Band gaps of crystals of space group P6_222: calculated values

The following table covers 6 crystals of space group P6_222. The band gaps given there were calculated in Quantum ESPRESSO with LDA. For the structures themselves, I relied on an earlier relaxation with PBEsol. The mean atomic mass follows from the formula alone and was not calculated.

\begin{tabular}{lrr}
\hline
crystal & mean atomic mass (u) & band gap (eV) \\
\hline
NbSi2 & 49.7 & 0.0 \\
CrPb2 & 155.5 & 0.0 \\
CrC2 & 25.3 & 0.0 \\
BeF2 & 15.7 & 7.8 \\
CrSi2 & 36.1 & 0.3 \\
SiO2 & 20.0 & 5.3 \\
\hline
\end{tabular}

Of the crystals in the table, 3 contain chromium. Their mean band gap is 0.1 eV, while that of the others is 4.4 eV. There is a general tendency for the band gap to be smaller where the mean atomic mass is higher. This does not hold for CrSi2 and CrC2. The mean atomic mass of CrSi2 is higher, at 36.1 u against 25.3 u, but its band gap is larger, at 0.3 eV against 0.0 eV.